Crystals of space group Pm and their calculated transverse speed of sound and mean nearest-neighbour distance

All transverse speed of sound and mean nearest-neighbour distance values for the 8 crystals of space group Pm below were calculated in UPET at the PET-MAD-S 1.6 level.

```
crystal	transverse speed of sound (km/s)	mean nearest-neighbour distance (Å)
Cu2AgAu3Sn2	1.139	2.683
InCu3Ag2Sn2	1.463	2.662
Ge4Te3Se	1.970	2.715
Mg2Cd2TeS3	2.055	2.513
Al5GaSb4As2	2.720	2.540
GaIn3P4	2.749	2.461
PdPtIr2Si4	2.983	2.400
Ru3Mo3P2	3.241	2.431
```

Among the entries, Ru3Mo3P2 has the highest transverse speed of sound at 3.241 km/s, while Cu2AgAu3Sn2 has the lowest, at 1.139 km/s. In general, a larger mean nearest-neighbour distance goes along with a lower transverse speed of sound in this set. This is not without exceptions. Ge4Te3Se, whose mean nearest-neighbour distance of 2.715 Å is larger than that of Cu2AgAu3Sn2 (2.683 Å), has a transverse speed of sound of 1.970 km/s, which is higher than the 1.139 km/s of Cu2AgAu3Sn2.